# The mean nearest-neighbour distance, minimum optical phonon frequency, formation energy and maximum zone-centre phonon frequency without LO shift of crystals of space group I4mm from calculation

Below are the mean nearest-neighbour distance, minimum optical phonon frequency, formation energy and maximum zone-centre phonon frequency without LO shift of 15 crystals of space group I4mm, all calculated with PET-OMat-S using UPET 0.3.1.

| crystal | mean nearest-neighbour distance (Å) | min. optical phonon at Γ (cm⁻¹) | formation energy (eV/atom) | max. phonon at Γ, no LO shift (cm⁻¹) |
|---|---|---|---|---|
| VWSi | 2.646 | 193.59 | -0.2174 | 352.5 |
| Ti2NbC2N | 2.127 | 191.81 | -1.0551 | 642.8 |
| HfTiAg | 2.894 | 102.75 | -0.0846 | 235.0 |
| YSc3In3N7 | 2.274 | 73.34 | -0.9473 | 618.0 |
| LaScAlN3 | 2.034 | -218.33 | -1.2097 | 756.5 |
| SmInRh2Bi | 2.771 | 42.90 | -0.3624 | 219.2 |
| YInBN3 | 1.691 | -344.51 | 0.0150 | 1107.3 |
| Cs2YInBrCl5 | 2.926 | -31.69 | -2.0526 | 259.8 |
| YAlInN3 | 2.095 | -275.96 | -0.7189 | 715.7 |
| BaInNi2Ge | 2.618 | -42.56 | -0.3114 | 247.0 |
| ScAlInN3 | 2.086 | -167.92 | -0.8340 | 688.4 |
| LaBC | 1.813 | 124.30 | 0.1033 | 1420.5 |
| BaGa3Cu | 2.741 | 70.85 | -0.3473 | 162.6 |
| HfVRuN3 | 2.053 | -63.23 | -0.7610 | 672.9 |
| LuCo2GeSn | 2.496 | 83.10 | -0.3738 | 298.4 |

In this table, the formation energy and the minimum optical phonon frequency show no clear relation. The highest formation energy in the table belongs to LaBC (0.1033 eV/atom), the lowest to Cs2YInBrCl5 (-2.0526 eV/atom). The phonon frequencies follow the usual convention: an imaginary frequency is written as a negative value, and any such value shows that this form of the structure is not stable.